Calculated ionisation energy, band gap and electron affinity of films that contain oxygen

Listed below are the ionisation energy, band gap and electron affinity of 12 films that contain oxygen, as calculated with HSE06@PBE using GPAW 26.7.0. All calculations were performed on structures previously relaxed with PBE.

```
crystal           crystal structure                    film  ionisation energy (eV)  band gap (eV)  electron affinity (eV)
RbLuSO(11-20)                   R3m                   5.5 Å                    4.97          2.954                     2.0
AlAuO2(10-10)              P6_3/mmc                  10.2 Å                    5.39          1.201                     4.2
Mg5CdO6(100)                   C2/m                  13.9 Å                    5.61          2.547                     3.1
BaO2(001)                    I4/mmm                   6.9 Å                    5.71          4.229                     1.5
HfO2(001)                    rutile                   4.9 Å                    6.02          4.112                     1.9
HfAl2CdO6(11-20)              P-3m1                   6.8 Å                    6.74          3.742                     3.0
MgO(110)                zinc blende                   6.5 Å                    6.93          4.428                     2.5
PbSeO3(001)                  P2_1/m                   6.4 Å                    6.96          4.960                     2.0
ZnO(100)                   P4_2/mnm                   5.6 Å                    7.00          3.148                     3.9
WPbO4(001)                   I4_1/a                   6.1 Å                    8.28          4.935                     3.3
ZrGeO4(001)                       –  11 Å, O at the surface                    8.82          5.552                     3.3
GeO2(100)                    rutile                   4.5 Å                    9.97          4.139                     5.8
```

The ionisation energies and band gaps in the table are broadly correlated: crystals with a higher ionisation energy mostly show a larger band gap. An exception to this trend is ZnO(100): its ionisation energy is higher than that of BaO2(001) (7.00 eV vs 5.71 eV), yet its band gap is smaller (3.148 eV vs 4.229 eV). The tendency is also not followed by GeO2(100) and PbSeO3(001). A higher ionisation energy is computed for GeO2(100) (9.97 eV) than for PbSeO3(001) (6.96 eV), whereas the band gap of GeO2(100), 4.139 eV, is smaller than that of PbSeO3(001), 4.960 eV. The band gap ranges from 1.201 eV for AlAuO2(10-10) to 5.552 eV for ZrGeO4(001). PbSeO3(001) and ZnO(100) have nearly the same ionisation energy (6.96 eV and 7.00 eV), but their band gaps differ clearly (4.960 eV and 3.148 eV).